### Crystals that contain strontium: density and volume per atom

The table holds 13 crystals that contain strontium with their density and volume per atom, all calculated with MACE-MPA-0 using MACE.

```
crystal     structure  density (g/cm³)  volume per atom (Å³)
BaSrRu2O6        Pmma            6.685                12.993
BaSrHfTiO6       P4mm            6.663                13.639
SrCaHfSnO6       Pmmm            6.268                13.799
SrCaPt2O6       P-6m2            7.183                14.192
BaSrZrHfO6   P4_2/mmc            6.619                14.818
Sr3Cu2PbO6         C2            6.360                15.082
Sr2ZrPbO6        Amm2            6.123                15.450
SrCo2P2        I4/mmm            5.299                16.761
SrClF          P4/nmm            3.853                20.411
SrMn2As2        P-3m1            5.351                21.557
SrMg2P2         P-3m1            2.859                23.021
NaSrP           P-62m            3.059                25.614
NaSrAs          P-62m            3.747                27.404
```

NaSrAs has the largest volume per atom in the table (27.404 Å³), and BaSrRu2O6 has the smallest volume per atom (12.993 Å³). The volume per atom and the density tend to move in opposite directions in this table, although a few rows break the pattern. SrCaPt2O6 and BaSrHfTiO6 do not fit the trend: volume per atom 14.192 Å³ against 13.639 Å³, yet density 7.183 g/cm³ against 6.663 g/cm³, so the density of SrCaPt2O6 is higher. SrCaPt2O6 is the denser of the two even though its volume per atom is larger. The reason is that its atoms are heavier on average, 61 u against 55 u for BaSrHfTiO6. BaSrZrHfO6 and SrCaHfSnO6 likewise do not fit. I get a larger volume per atom for BaSrZrHfO6 (14.818 Å³) than for SrCaHfSnO6 (13.799 Å³), and still the density of BaSrZrHfO6 (6.619 g/cm³) is higher than that of SrCaHfSnO6 (6.268 g/cm³). Although BaSrZrHfO6 takes more room per atom than SrCaHfSnO6, it comes out denser, because its atoms average 59 u while those of SrCaHfSnO6 average 52 u. The 7 crystals that contain oxygen have a mean volume per atom of 14.282 Å³, the others one of 22.461 Å³.